**Computed formation energy, density and volume per atom of crystals of space group P-3m1 that contain selenium**

For 11 crystals of space group P-3m1 that contain selenium, formation energy, density and volume per atom were computed with PBEsol, using Quantum ESPRESSO 7.5, and are collected below. The column for mean atomic mass is fixed by each formula and was not calculated.

```
crystal     formation energy (eV/atom)  density (g/cm³)  volume per atom (Å³)  mean atomic mass (u)
Mg6SeSO4                         −2.06            3.609                12.303                  26.7
Mg3SeO2                          −1.96            3.998                12.729                  30.6
Ba2TiNbSe6                       −1.44            5.897                25.042                  88.9
MgPb2Se3                         −0.74            7.280                25.684                 112.6
TiNbPb2Se6                       −0.61            7.151                23.896                 102.9
Cd6SeS5                          −0.55            6.297                20.080                  76.1
Al2GaInSe6                       −0.53            5.062                23.365                  71.2
Pb6Te5Se                         −0.40            8.353                32.473                 163.3
GeSn2Se3                         −0.38            6.189                24.461                  91.2
HgPt2Se3                         −0.37           11.089                20.657                 137.9
Hg6Te5Se                         −0.06           10.073                26.382                 160.0
```

At the top of the range sits HgPt2Se3, with a density of 11.089 g/cm³. Mg6SeSO4 is at the bottom with 3.609 g/cm³. Crystals with a higher density tend to have a higher mean atomic mass as well, though not in every case.

An exception is HgPt2Se3 against Pb6Te5Se. Its density is higher (11.089 g/cm³ against 8.353 g/cm³), yet its mean atomic mass is lower (137.9 u against 163.3 u). Pb6Te5Se is less dense than HgPt2Se3 even though its atoms are heavier. The reason is that they take up more room, 32.473 Å³ per atom against 20.657 Å³. The 3 crystals that contain magnesium have a mean density of 4.962 g/cm³, against 7.514 g/cm³ for the rest.